# Worked example with crystals that contain iron: Debye temperature, Poisson's ratio, volume per atom and longitudinal speed of sound

Here we look at 15 crystals that contain iron. For each one, the table gives the Debye temperature, Poisson's ratio, volume per atom and longitudinal speed of sound as calculated with SevenNet-l3i5 using SevenNet 0.13.0.

\begin{tabular}{lrrrr}
\hline
crystal & elastic Debye temperature (K) & Poisson's ratio & volume per atom (Å³) & longitudinal speed of sound (km/s) \\
\hline
Cr3FeCoMoB4 (Pm) & 661.6 & 0.3089 & 9.3 & 7.9 \\
FeCoNi2 (R-3m) & 475.2 & 0.2055 & 10.9 & 5.3 \\
Fe2CoNi2 (P4/m) & 442.4 & 0.3298 & 11.1 & 5.9 \\
Fe4Ni3 (I4mm) & 438.3 & 0.2972 & 11.4 & 5.5 \\
La2AlFeO6 (Fm-3m) & 536.9 & 0.1614 & 11.6 & 5.8 \\
ZnAlFe2Co4 (P4/nmm) & 374.2 & 0.3684 & 11.8 & 5.6 \\
Fe2NiIr (P2/m) & 373.9 & 0.3718 & 12.0 & 5.6 \\
TiVMnFe (P4mm) & 336.9 & 0.4069 & 12.5 & 5.9 \\
FeSi2 (P4/mmm) & 509.6 & 0.3558 & 12.5 & 7.5 \\
Fe2Si3Ge (I4mm) & 433.7 & 0.3388 & 13.0 & 6.2 \\
TiFeNi3Pd3 (P-4m2) & 358.8 & 0.3492 & 13.2 & 5.3 \\
FeNiPdPt (Pmmm) & 305.4 & 0.3432 & 13.7 & 4.5 \\
Ta5NbFe7 (R3m) & 332.2 & 0.3466 & 14.1 & 4.9 \\
V4Fe4BiAs3 (P-43m) & 295.2 & 0.3854 & 15.1 & 5.0 \\
Ba2SrCdFe2O6 (C2/m) & 363.1 & 0.2576 & 16.2 & 4.9 \\
\hline
\end{tabular}

As a general pattern, the volume per atom tends to be smaller where the Debye temperature is higher. Some crystals may not follow it. Looking closely, FeSi2 and Fe4Ni3 do not fit the pattern. The Debye temperature is 509.6 K for FeSi2 and 438.3 K for Fe4Ni3, while the volume per atom is 12.5 Å³ for FeSi2 and 11.4 Å³ for Fe4Ni3, so the volume per atom of FeSi2 is larger. Look at TiFeNi3Pd3 next to Ba2SrCdFe2O6. Both have about the same Debye temperature (358.8 K against 363.1 K), but the volume per atom is 13.2 Å³ for TiFeNi3Pd3 and 16.2 Å³ for Ba2SrCdFe2O6. Keep in mind that these calculations say nothing about whether every crystal here can actually be made. Some are known only on paper.